Listed below are 14 point defects in crystals that contain tellurium, each with its maximum shift of a host atom and maximum gap near the Fermi level as calculated with PBE in VASP.

| crystal | crystal structure | defect | max. shift of a host atom (Å) | max. gap near the Fermi level (eV) |
|---|---|---|---|---|
| Be4TeO7 | F-43m | O vacancy (4-fold site), cell of 47 atoms | 0.03 | 2.305 |
| BiSbTe2Se | – | Sb-on-Bi antisite, sheet, cell of 35 atoms | 0.10 | 0.670 |
| Li3SbTe4 | P-43m | Li vacancy, cell of 31 atoms | 0.13 | 0.627 |
| Zn2CdTe3 | P3m1 | Cd-on-Te antisite (next to 1 Cd and 3 Zn), cell of 24 atoms | 0.15 | 0.389 |
| Zn4TeSeS2 | Pm | Zn vacancy (site 2 of 4), cell of 31 atoms | 0.33 | 1.252 |
| MgTe | P6_422 | Te vacancy, cell of 23 atoms | 0.41 | 0.615 |
| HgCdTe2 | R3m | Hg-on-Te antisite (next to 1 Cd and 3 Hg), cell of 28 atoms | 0.45 | 0.433 |
| ZnCdTe2 | P3m1 | O interstitial, cell of 37 atoms | 0.54 | 0.679 |
| ZnCd4TeSe4 | R3m | Se vacancy (site 3 of 4), cell of 29 atoms | 0.67 | 0.254 |
| Cd2TeS | P-4m2 | Te vacancy, cell of 31 atoms | 0.81 | 0.913 |
| Cd4TeSe2S | P3m1 | Se vacancy (site 2 of 2), cell of 31 atoms | 0.91 | 0.531 |
| CdTe | zinc blende | Te vacancy, cell of 31 atoms | 0.91 | 1.035 |
| ZnCd2Te3 | P3m1 | Te vacancy (site 4 of 6), cell of 35 atoms | 1.00 | 0.730 |
| Cd8Te6SeS | Pmm2 | Te vacancy (site 1 of 3), cell of 31 atoms | 1.11 | 0.697 |

Of the crystals listed, the Te vacancy in Cd8Te6SeS has the largest maximum shift of a host atom, 1.11 Å, and the O vacancy in Be4TeO7 the smallest, 0.03 Å. Across these crystals, the maximum gap near the Fermi level does not follow the maximum shift of a host atom in any evident way.